Table of work function and surface energy: films with (001) faces

The table collects calculated work function and surface energy for 12 films with (001) faces. The method was PBEsol, and the program VASP 6.6.1.

| crystal | crystal structure | film | work function (eV) | surface energy (J/m²) |
|---|---|---|---|---|
| MgZn2(001) | C2/c | 12.1 Å | 3.770 | 0.58 |
| TaB(001) | Cmcm | 4.7 Å | 3.977 | 3.85 |
| Ta2MoSi6(001) | C222 | 6.5 Å | 4.104 | 2.53 |
| OsO2(001) | rutile | 9.6 Å | 4.160 | 2.28 |
| CrMoSi2(001) | P2_1 | 4.7 Å | 4.191 | 2.44 |
| In(001) | fcc | 7.0 Å | 4.210 | 0.44 |
| Mg4Sb2O(001) | I4/mmm | 21.6 Å | 4.282 | 0.52 |
| FeCo2(001) | I4/mmm | 21.3 Å | 4.686 | 3.06 |
| CoNiB2(001) | P2_1/m | 5.3 Å | 4.691 | 2.61 |
| NbS2(001) | rutile | 9.9 Å | 4.924 | 0.94 |
| Tl2HgSiTe4(001) | I-42m | 17.5 Å | 5.091 | 0.54 |
| Pd(001) | fcc | 13.6 Å | 5.236 | 1.89 |

The surface energy and the work function of these crystals do not appear to be related in any clear way. No crystal in the table exceeds TaB(001) in surface energy, which reaches 3.85 J/m² there, and none falls below In(001), at 0.44 J/m².